For 14 platinum-doped crystals we ran PET-OMAD-S calculations in UPET 0.3.1. The table shows the resulting substitution energy, distance to the site's neighbours and change in volume per atom.

```json
[
  {"crystal": "Mg5Au", "crystal structure": "R32", "defect": "Pt-doped, cell of 24 atoms", "substitution energy (eV)": -0.446, "mean distance to neighbours (Å)": 2.97, "change in volume (%)": -1.467},
  {"crystal": "SrCaCu2Sb2", "crystal structure": "P-3m1", "defect": "Pt-doped, cell of 24 atoms", "substitution energy (eV)": -0.537, "mean distance to neighbours (Å)": 2.63, "change in volume (%)": 0.660},
  {"crystal": "HfIr3", "crystal structure": "Cu3Au type", "defect": "Pt-doped, cell of 32 atoms", "substitution energy (eV)": -0.468, "mean distance to neighbours (Å)": 2.78, "change in volume (%)": 0.123},
  {"crystal": "Ag", "crystal structure": "fcc", "defect": "Pt-doped, cell of 27 atoms", "substitution energy (eV)": -0.009, "mean distance to neighbours (Å)": 2.85, "change in volume (%)": -0.494},
  {"crystal": "Y2CoAgSb2", "crystal structure": "R3m", "defect": "Pt-doped, cell of 24 atoms", "substitution energy (eV)": -1.621, "mean distance to neighbours (Å)": 2.82, "change in volume (%)": -0.654},
  {"crystal": "CuH", "crystal structure": "wurtzite", "defect": "Pt-doped, cell of 36 atoms", "substitution energy (eV)": -0.229, "mean distance to neighbours (Å)": 1.78, "change in volume (%)": 1.182},
  {"crystal": "ZnCu2GeSe4", "crystal structure": "I-4", "defect": "Pt-doped, cell of 32 atoms", "substitution energy (eV)": 1.125, "mean distance to neighbours (Å)": 2.44, "change in volume (%)": 0.905},
  {"crystal": "CuAu", "crystal structure": "P4/mmm", "defect": "Pt-doped, cell of 32 atoms", "substitution energy (eV)": -0.267, "mean distance to neighbours (Å)": 2.70, "change in volume (%)": -0.504},
  {"crystal": "ScCu2", "crystal structure": "I4/mmm", "defect": "Pt-doped, cell of 27 atoms", "substitution energy (eV)": -1.615, "mean distance to neighbours (Å)": 2.72, "change in volume (%)": 0.930},
  {"crystal": "Li2NbOsO6", "crystal structure": "R3", "defect": "Pt-doped, cell of 40 atoms", "substitution energy (eV)": 5.603, "mean distance to neighbours (Å)": 2.04, "change in volume (%)": 1.812},
  {"crystal": "In4CuAg", "crystal structure": "I422", "defect": "Pt-doped, cell of 24 atoms", "substitution energy (eV)": -1.294, "mean distance to neighbours (Å)": 2.80, "change in volume (%)": -1.159},
  {"crystal": "Ga4CuRu", "crystal structure": "Pmmm", "defect": "Pt-doped, cell of 24 atoms", "substitution energy (eV)": -0.868, "mean distance to neighbours (Å)": 2.61, "change in volume (%)": 0.114},
  {"crystal": "GaNiPdAs", "crystal structure": "Pmn2_1", "defect": "Pt-doped, cell of 32 atoms", "substitution energy (eV)": -0.036, "mean distance to neighbours (Å)": 2.67, "change in volume (%)": 0.186},
  {"crystal": "NiPdSi2", "crystal structure": "P2_1/m", "defect": "Pt-doped, cell of 32 atoms", "substitution energy (eV)": -0.330, "mean distance to neighbours (Å)": 2.61, "change in volume (%)": 0.141}
]
```

If you compare pairs of crystals, the one with the larger distance to the site's neighbours mostly has the smaller change in volume per atom. Compare Pt-doped ScCu2 with Pt-doped Ga4CuRu: Pt-doped ScCu2 has a larger distance to the site's neighbours (2.72 Å versus 2.61 Å), and still its change in volume per atom of 0.930 % is larger than the 0.114 % of Pt-doped Ga4CuRu. Compare Pt-doped CuAu and Pt-doped ScCu2. Their distance to the site's neighbours is close (2.70 Å versus 2.72 Å), while their change in volume per atom is not (−0.504 % versus 0.930 %). The largest change in volume per atom in the table belongs to Pt-doped Li2NbOsO6 (1.812 %). The smallest change in volume per atom belongs to Pt-doped Mg5Au (−1.467 %). All defects here are neutral. Their energies refer to atoms exchanged with the pure elements.